Calculations with revPBE, performed in SIESTA 5.4.2, provide the density and volume per atom of 11 crystals of space group P6_3/mmc, which are shown in the table. While the other quantities were calculated, the mean atomic mass is obtained simply from the formula.

| crystal | density (g/cm³) | mean atomic mass (u) | volume per atom (Å³) |
|---|---|---|---|
| InAg2 | 8.8 | 110 | 20.69 |
| InAu2 | 13.8 | 170 | 20.45 |
| CuS | 4.4 | 48 | 17.90 |
| NiAs | 6.3 | 67 | 17.69 |
| LiAg3 | 7.8 | 83 | 17.49 |
| InCu2 | 8.3 | 81 | 16.22 |
| Zr3AlC2 | 5.5 | 54 | 16.21 |
| Pd2Ge | 10.0 | 95 | 15.77 |
| Nb3AlC2 | 6.7 | 55 | 13.68 |
| Ti3AlC2 | 4.2 | 32 | 12.95 |
| YAlO3 | 4.5 | 33 | 12.23 |

The values of volume per atom span the interval between YAlO3, at 12.23 Å³, and InAg2, at 20.69 Å³. Crystals with a larger volume per atom tend to have a higher mean atomic mass as well, although the relation is not strict. Not every pair follows this rule. With 17.90 Å³ against 15.77 Å³, CuS has a larger volume per atom than Pd2Ge, but its mean atomic mass is lower: 48 u compared with 95 u.